Mean nearest-neighbour distance, density of states near the Fermi level and density for crystals that contain iridium

I calculated the mean nearest-neighbour distance, density of states near the Fermi level and density for 18 crystals that contain iridium with PBE, using GPAW, and list the results below.

```
crystal      structure  mean nearest-neighbour distance (Å)  DOS within 0.2 eV of the Fermi level (states/eV per atom)  density (g/cm³)
Sr2TiIrS6         I4/m                                2.513                                                        0.4             4.83
Co2IrSi6          Immm                                2.345                                                        0.4             6.41
NiIr2Si6         P-3m1                                2.419                                                        0.2             7.54
MnIrB4            Pmm2                                1.901                                                        0.3             9.31
Al2CuIr         P4/mmm                                2.598                                                        0.3             9.47
TiAlIr            P3m1                                2.676                                                        1.0             9.61
NiIrSiGe        P2_1/m                                2.377                                                        0.3            10.20
V3Ir             Pm-3n                                2.465                                                        0.7            10.43
NiPt2IrSi4          Pm                                2.398                                                        0.3            10.82
PtIrSi2         P2_1/m                                2.425                                                        0.1            12.30
NbIr            P4/mmm                                2.809                                                        0.8            14.81
ZrIr3       Cu3Au type                                2.808                                                        0.7            17.72
AgIrW2            Pmm2                                2.779                                                        0.7            17.73
Ir3Si       Cu3Au type                                2.706                                                        1.0            17.92
NbIr3       Cu3Au type                                2.769                                                        0.4            18.52
Ir2Ru        CdI2 type                                2.695                                                        0.9            18.91
IrW             P4/mmm                                2.772                                                        0.4            20.66
PtIr         CsCl type                                2.712                                                        1.5            20.94
```

- I find the largest value of density for PtIr, 20.94 g/cm³, and the smallest for Sr2TiIrS6, 4.83 g/cm³.
- On the whole, the density rises with the mean nearest-neighbour distance, though not for every pair.
- Sr2TiIrS6 and NiIrSiGe go against this: Sr2TiIrS6 has the larger mean nearest-neighbour distance of the two (2.513 Å against 2.377 Å), yet its density is lower (4.83 g/cm³ against 10.20 g/cm³).